### Calculated mean nearest-neighbour distance and surface energy of films that contain palladium

Calculations with PBEsol, run in the unnamed code, supply the mean nearest-neighbour distance and surface energy of the 15 films that contain palladium in the table.

```
crystal         crystal structure    film  mean nearest-neighbour distance (Å)  surface energy (J/m²)
CaPdBN(100)                P4/nmm   5.6 Å                                1.813                    1.5
NiPdSi2(010)               Pmn2_1  21.5 Å                                2.331                    1.9
PdPtSi2(010)               Pmc2_1  12.0 Å                                2.396                    2.2
CoPd(11-20)               WC type   5.3 Å                                2.397                    2.1
NiPd(10-10)                  R-3m   4.6 Å                                2.427                    2.0
Pd2Si(10-10)                P-62m  22.4 Å                                2.433                    1.7
Fe3CoNiPd(010)               Amm2   7.3 Å                                2.441                    2.5
PdGe(001)                    Pnma  12.4 Å                                2.485                    1.4
AlPd8(001)                 I4/mmm   3.9 Å                                2.585                    1.9
ZnPdRuPb(110)                P4mm   9.1 Å                                2.633                    1.0
ScInPdPt(110)               F-43m   4.6 Å                                2.647                    1.3
ScPdSb(110)          half-Heusler  11.1 Å                                2.661                    1.4
Ag2Pd7(11-20)               P-31m   9.6 Å                                2.692                    1.7
AuPdSn8(010)                 C222  17.3 Å                                2.776                    0.5
La2CdPd2(101)              P4/mbm   7.0 Å                                2.822                    1.2
```

The mean nearest-neighbour distance and the surface energy mostly move in opposite directions in this table. Fe3CoNiPd(010) and CaPdBN(100) run against this trend: Fe3CoNiPd(010) has the larger mean nearest-neighbour distance (2.441 Å against 1.813 Å), yet its surface energy is higher, 2.5 J/m² against 1.5 J/m². At the top of the range in mean nearest-neighbour distance stands La2CdPd2(101) with 2.822 Å. At the bottom stands CaPdBN(100) with 1.813 Å.